**Crystals of space group P3m1 that contain selenium: calculated maximum atomic spin moment, degree of spin polarisation near the Fermi level and density of states near the Fermi level**

The table below lists the maximum atomic spin moment, degree of spin polarisation near the Fermi level and density of states near the Fermi level of 9 crystals of space group P3m1 that contain selenium, calculated with LDA in SIESTA 5.4.2. Before these calculations, all structures had been relaxed with PBE+D3(BJ). The mean atomic mass is derived from the formula alone and is included for reference.

```
crystal	max. spin moment of an atom (μB)	degree of spin polarisation (%)	DOS within 0.2 eV of the Fermi level (states/eV per atom)	mean atomic mass (u)
VSnSe3S	1.20	69.3	0.38	73.1
VPbSe3S	1.33	55.7	0.64	87.9
ZrHfVSe6	1.91	39.5	0.57	88.3
VWTe2Se2	0.83	31.2	0.33	108.0
TaVSe2S2	0.74	19.8	0.69	75.7
ReMo2SeS5	0.32	10.3	0.41	68.6
Ti2VSe4S2	0.82	8.7	0.41	58.5
VTeSe	0.69	0.3	0.67	85.8
V2TeSeS2	0.40	0.2	0.84	62.1
```

VSnSe3S tops the table for degree of spin polarisation near the Fermi level with 69.3 %, while V2TeSeS2 comes last with 0.2 %. Sorting the table by degree of spin polarisation near the Fermi level shows the maximum atomic spin moment generally increasing as well, with some exceptions. For VSnSe3S and ZrHfVSe6 the pattern is reversed: VSnSe3S has the higher degree of spin polarisation near the Fermi level (69.3 % vs 39.5 %) but the smaller maximum atomic spin moment (1.20 μB vs 1.91 μB). Another such case is ReMo2SeS5. Its degree of spin polarisation near the Fermi level is higher than that of VTeSe (10.3 % and 0.3 % respectively), yet its maximum atomic spin moment is smaller (0.32 μB as opposed to 0.69 μB). The mean degree of spin polarisation near the Fermi level is 10.6 % among the 3 crystals that contain tellurium and 33.9 % among the rest.